# On the elastic constant C13, bulk modulus, mean nearest-neighbour distance and Young's modulus of crystals of space group I4/mmm

The table below lists the elastic constant C13, bulk modulus, mean nearest-neighbour distance and Young's modulus of 16 crystals of space group I4/mmm, all calculated at the PET-OMAD-S level with UPET.

```
crystal     C13 (GPa)  bulk modulus (GPa)  mean nearest-neighbour distance (Å)  Young's modulus (GPa)
TiTa2Nb2N5     135.52               302.0                               2.1393                    364
W2Ge           206.20               252.6                               2.7054                    225
NbW2           178.55               241.6                               2.7446                    242
Sc3GaN4        122.30               200.2                               2.1878                    354
VSi2            86.83               175.2                               2.5267                    303
HfPd2          124.56               164.0                               2.7699                    134
W3As4           80.52               158.7                               2.6188                    244
V2Al            95.87               143.6                               2.5470                    160
NbGe2           75.44               138.2                               2.7473                    231
Ba2HfO4         65.49               113.7                               2.2372                    153
ScCu2           80.95               108.3                               2.6353                    123
CaCo2Ge2        69.94               105.2                               2.4562                    157
Cd2SnSe3        35.29                63.5                               2.8125                     70
La3Te2S         22.84                61.3                               2.9654                     43
BaMg2Si2        24.67                48.0                               2.7716                     95
Ca2As           21.57                41.2                               2.9779                     75
```

The mean nearest-neighbour distance and the Young's modulus broadly move in opposite directions: where the one is larger, the other is usually lower. The tendency does not hold for NbW2 and Ba2HfO4. Although the mean nearest-neighbour distance of NbW2 is larger (2.7446 Å as against 2.2372 Å), its Young's modulus of 242 GPa is higher than the 153 GPa of Ba2HfO4.